Calculated band gaps of crystals that contain gallium

Calculations with AM05 in Quantum ESPRESSO provided the band gaps of 13 crystals that contain gallium, which are listed in the table below. The crystal structures used in these calculations had previously been relaxed with PBE. The mean atomic mass requires no calculation, since it is determined by the formula alone.

| crystal | structure | band gap (eV) | mean atomic mass (u) |
|---|---|---|---|
| Sc3GaN4 | P-6m2 | 1.19 | 32.58 |
| YGa2N3 | P3m1 | 1.15 | 45.06 |
| GaInAsP | Pmc2_1 | 0.23 | 72.61 |
| AlGaIn8As4P6 | P1 | 0.20 | 75.04 |
| Al2GaAs3 | P3m1 | 0.88 | 58.08 |
| Al2GaN3 | P3m1 | 2.72 | 27.62 |
| AlGaIn2Sb4 | R3m | 0.00 | 101.67 |
| Al2GaP3 | P3m1 | 1.56 | 36.10 |
| Ga2PCl | R-3m | 0.00 | 51.47 |
| Ga2O3 | P-3m1 | 2.42 | 37.49 |
| GaInSbAs | I2_12_12_1 | 0.00 | 95.31 |
| Ta2Ga | P6_3/mmc | 0.00 | 143.87 |
| GaInAsN | I2_12_12_1 | 0.00 | 68.37 |

The band gap and the mean atomic mass tend to move in opposite directions: where the band gap is larger, the mean atomic mass is mostly lower. One counterexample is GaInAsP, whose band gap of 0.23 eV is larger than that of Ga2PCl (0.00 eV). Its mean atomic mass of 72.61 u is nevertheless higher than the 51.47 u found for Ga2PCl.

Measured band gaps are usually larger than those calculated with AM05.